Table of Poisson's ratio and bulk modulus for crystals that contain tellurium

Here are 9 crystals that contain tellurium with their Poisson's ratio and bulk modulus. The values were calculated with Stillinger-Weber, using LAMMPS 22 Jul 2025. Only the mean atomic mass is not a calculated value here. It is taken from the formula of each crystal.

| crystal | structure | Poisson's ratio | mean atomic mass (u) | bulk modulus (GPa) |
|---|---|---|---|---|
| Zn10TeSe8S | Cm | 0.313 | 72.3 | 71.0 |
| Zn3Cd2Te2S3 | R3m | 0.318 | 77.2 | 80.5 |
| Zn7Hg2Te6S3 | Cm | 0.333 | 95.6 | 69.1 |
| Cd3Te2S | P3m1 | 0.283 | 104.1 | 47.6 |
| Cd4Te3Se | P-43m | 0.290 | 113.9 | 45.1 |
| CdHg3TeS3 | P3m1 | 0.331 | 117.2 | 58.3 |
| Cd3HgTe2Se2 | P3m1 | 0.296 | 118.9 | 47.2 |
| Cd2Hg3Te2Se3 | R3m | 0.320 | 131.9 | 47.4 |
| CdHg4Te4Se | P1 | 0.335 | 150.4 | 44.1 |

As a rough guide, the crystals whose bulk modulus is higher are mostly the ones whose mean atomic mass is lower. An example that does not fit is Cd2Hg3Te2Se3, whose bulk modulus of 47.4 GPa is higher than the 45.1 GPa of Cd4Te3Se, while its mean atomic mass, at 131.9 u, is higher than the 113.9 u of Cd4Te3Se. The bulk modulus is highest for Zn3Cd2Te2S3 (80.5 GPa) and lowest for CdHg4Te4Se (44.1 GPa).